For 9 crystals that contain aluminium I calculated the volume per atom and band gap with PBEsol, running the calculations in VASP. The results are in the table that follows.

```
crystal             volume per atom (Å³)  band gap (eV)
AlIn4Sb5 (Cm)                       33.5           0.00
Al2W (Cmmm)                         15.0           0.00
K2Al2Sb2O7 (P-3m1)                  17.2           3.38
AlBPN (I2_12_12_1)                  11.2           0.57
AlGaAuP3 (P3m1)                     20.3           0.00
Al3Ga3As2P4 (Pmm2)                  21.1           1.21
TaNb3Al8 (Cm)                       15.9           0.00
Al2BiSe4 (P4/nnc)                   26.6           2.24
Al4GaP5 (R3m)                       20.4           1.39
```

There is no clear tendency linking the band gaps and the volumes per atom of these crystals.